### Calculated maximum shift of a host atom and defect formation energy for nitrogen vacancies

For 19 nitrogen vacancies the calculated maximum shift of a host atom and defect formation energy are given below. The calculations used SevenNet-l3i5 and were run in SevenNet 0.13.0.

\begin{tabular}{lrrrr}
\hline
crystal & crystal structure & defect & max. shift of a host atom (Å) & defect formation energy (eV) \\
\hline
Si2GeN4 & Imma & N vacancy (next to 1 Ge and 3 Si), cell of 27 atoms & 0.792 & 3.35 \\
NaCNO & R3m & N vacancy, cell of 31 atoms & 0.598 & 2.25 \\
NbIn3N4 & Pm-3m & N vacancy (next to 6 In), cell of 31 atoms & 0.409 & -0.89 \\
GaAlN2 & Cm & N vacancy (site 4 of 6), cell of 23 atoms & 0.310 & 5.28 \\
ScAl2Ga3N6 & P3m1 & N vacancy (site 6 of 6), cell of 35 atoms & 0.301 & 5.55 \\
Si5Ge7N16 & P1 & N vacancy (site 14 of 16), cell of 27 atoms & 0.294 & 2.80 \\
MgGeN2 & Pna2\_1 & N vacancy (site 2 of 2), cell of 31 atoms & 0.230 & 2.94 \\
YScN2 & P4/mmm & N vacancy (next to 4 Sc and 2 Y), cell of 31 atoms & 0.190 & 2.92 \\
YSc3AlN5 & R3m & N vacancy (site 5 of 5), cell of 29 atoms & 0.164 & 3.34 \\
TiGa3N4 & Pm-3m & N vacancy (next to 4 Ga and 2 Ti), cell of 31 atoms & 0.155 & 1.81 \\
Sc3InN4 & C2/m & N vacancy (next to 6 Sc), cell of 31 atoms & 0.151 & 3.76 \\
Sc4AlIn2N7 & R3m & N vacancy (site 4 of 7), cell of 41 atoms & 0.150 & 3.72 \\
MgZnSi2N4 & Pc & N vacancy (site 4 of 4), cell of 31 atoms & 0.132 & 5.31 \\
Sc4InN5 & R-3m & N vacancy (site 3 of 3), cell of 29 atoms & 0.129 & 3.44 \\
HfMoN2 & P-6m2 & N vacancy, cell of 35 atoms & 0.114 & 2.27 \\
Si3N4 & P6\_3/m & N vacancy (site 2 of 2), cell of 41 atoms & 0.112 & 3.28 \\
Hf3TiN4 & Pm-3m & N vacancy (next to 4 Hf and 2 Ti), cell of 31 atoms & 0.052 & 2.84 \\
HfTi2N3 & P2/m & N vacancy (site 2 of 4), cell of 23 atoms & 0.037 & 3.50 \\
TaWCN & Pmm2 & N vacancy, cell of 31 atoms & 0.035 & 2.09 \\
\hline
\end{tabular}

Of all entries, the N vacancy in Si2GeN4 shows the largest maximum shift of a host atom (0.792 Å) and the N vacancy in TaWCN the smallest (0.035 Å). Maximum shift of a host atom and defect formation energy do not appear to be connected in any clear way here. For the 3 entries that contain germanium, the mean maximum shift of a host atom is 0.439 Å. The remaining entries give 0.190 Å. For the defect energies, the defects are neutral and the pure elements serve as the source and sink of atoms.